The density, mean nearest-neighbour distance and band gap shown here were obtained from PBE calculations in VASP 6.6.1 for 9 crystals of 5 elements. With PBE, volumes tend to be slightly too large and densities slightly too low.

```
crystal,density (g/cm³),mean nearest-neighbour distance (Å),band gap (eV)
ZrHfTiGeO8 (I-4),6.7,1.88,3.133
ScAlGaInN4 (Pm),5.0,1.98,1.899
MgIn2Cd2SiO8 (Cm),5.7,1.98,1.046
SrZrTiPbO6 (Pm),6.3,2.06,2.706
SrLiLaSn3O9 (P3m1),5.9,2.13,1.019
Ni2PtRuSi2Ge2 (P1),9.0,2.38,0.000
Ni2PtRuSi2Ge2 (Pm),9.0,2.38,0.000
V3MnFe4Co4Si4 (P-43m),7.2,2.43,0.000
HfCoRh2Ir3As4 (Pm),12.9,2.45,0.000
```

Crystals with a larger band gap tended to have a smaller mean nearest-neighbour distance. The trend was broken by SrZrTiPbO6 and MgIn2Cd2SiO8: although the band gap of SrZrTiPbO6 (2.706 eV) was larger than that of MgIn2Cd2SiO8 (1.046 eV), its mean nearest-neighbour distance (2.06 Å) was larger than that of MgIn2Cd2SiO8 (1.98 Å).